Computed values for crystals of space group I-42m: refractive index, Poisson's ratio and Grüneisen parameter

Listed here are 6 crystals of space group I-42m with their refractive index, Poisson's ratio and Grüneisen parameter, all calculated with PBEsol using VASP 6.6.1.

```
crystal  long-wavelength refractive index  Poisson's ratio  Grüneisen parameter at 300 K
Rb3TaO8                              1.67            0.303                         1.703
Rb3NbO8                              1.69            0.304                         1.719
Cs3TaO8                              1.73            0.327                         1.714
Rb3VO8                               1.73            0.303                         1.698
ZrHf3O8                              2.29            0.333                         2.433
Zr3HfO8                              2.34            0.328                         2.264
```

There is a general tendency for a larger Grüneisen parameter to be accompanied by a higher Poisson's ratio. One departure from the tendency involves Rb3NbO8 and Cs3TaO8. Although Rb3NbO8 has the larger Grüneisen parameter of the two, at 1.719 against 1.714, its Poisson's ratio of 0.304 is lower than the 0.327 of Cs3TaO8.

The Poisson's ratio follows no single direction through the series Rb3VO8 0.303, Rb3NbO8 0.304, Rb3TaO8 0.303. Taking the 3 crystals that contain rubidium separately gives a mean Poisson's ratio of 0.303, while the remaining crystals average 0.329.